# Mean nearest-neighbour distances across crystals of two elements

In this section we look at 9 crystals of two elements, whose mean nearest-neighbour distances were calculated with r2SCAN+D3(BJ) in GPAW and are given in the table below. Unlike the other columns, the mean atomic mass is not calculated but simply read off from the formula.

| crystal | structure | mean atomic mass (u) | mean nearest-neighbour distance (Å) |
|---|---|---|---|
| CuO2 | R-3m | 31.85 | 1.923 |
| SrC2 | I4/mmm | 37.21 | 1.758 |
| TiCl3 | R-3 | 38.55 | 2.410 |
| MgCu | CsCl type | 43.93 | 2.679 |
| SrO | rock salt | 51.81 | 2.575 |
| K3Bi | Fm-3m | 81.57 | 3.676 |
| InSe | C2/m | 96.90 | 2.673 |
| SeI | Aea2 | 102.94 | 2.446 |
| BaTe | rock salt | 132.47 | 3.518 |

The mean nearest-neighbour distance ranges from 1.758 Å for SrC2 up to 3.676 Å for K3Bi. The table suggests that the mean atomic mass generally follows the mean nearest-neighbour distance: crystals whose mean nearest-neighbour distance is larger mostly have a mean atomic mass that is higher too. Looking closely, MgCu and SeI do not fit the pattern. The mean nearest-neighbour distance is 2.679 Å for MgCu and 2.446 Å for SeI, while the mean atomic mass is 43.93 u for MgCu and 102.94 u for SeI, so the mean atomic mass of MgCu is lower. Compare MgCu with InSe: their mean nearest-neighbour distance is almost the same, 2.679 Å against 2.673 Å, while their mean atomic mass stands well apart, 43.93 u against 96.90 u.